## Computed band gap, density and volume per atom across crystals that contain magnesium

For 12 crystals that contain magnesium, I calculated band gap, density and volume per atom with LDA in CP2K, and the table collects them. Keep in mind that the mean atomic mass is simply worked out from the formula.

```
crystal            band gap (eV)  density (g/cm³)  mean atomic mass (u)  volume per atom (Å³)
Mg3Zn2O5 (Immm)            2.586            5.038                  28.4                  9.35
MgZnO2 (P-6m2)             1.139            4.594                  30.4                 11.00
MgSc4ZnO8 (F-43m)          3.592            4.097                  28.4                 11.51
Mg2Zn5O7 (R3m)             0.952            4.994                  34.8                 11.58
MgCdHgO3 (Cm)              0.000            7.299                  64.2                 14.61
MgPb3O4 (P4/mmm)           0.000            9.292                  88.7                 15.86
MgCuPBr (R3m)              0.000            4.231                  49.7                 19.50
Mg3HgS4 (P-4m2)            1.647            3.627                  50.2                 22.99
MgMnSeS (Pmm2)             0.745            3.433                  47.6                 23.01
MgSe2 (R-3m)               0.000            4.138                  60.7                 24.38
MgCl2 (Cmcm)               2.954            2.065                  31.7                 25.52
MgCdTe2 (R-3m)             0.000            6.162                  98.0                 26.40
```

The 4 crystals that contain zinc have a mean band gap of 2.067 eV, the others one of 0.668 eV. Crystals with a larger band gap mostly have a lower mean atomic mass, though not in every case. Not every crystal follows the trend. For Mg3HgS4 the band gap is 1.647 eV, larger than the 0.952 eV of Mg2Zn5O7, and still its mean atomic mass (50.2 u) is higher than that of Mg2Zn5O7 (34.8 u). Calculated at the LDA level, band gaps are typically smaller than measured. LDA usually gives volumes slightly smaller than measured, so the densities come out slightly too high.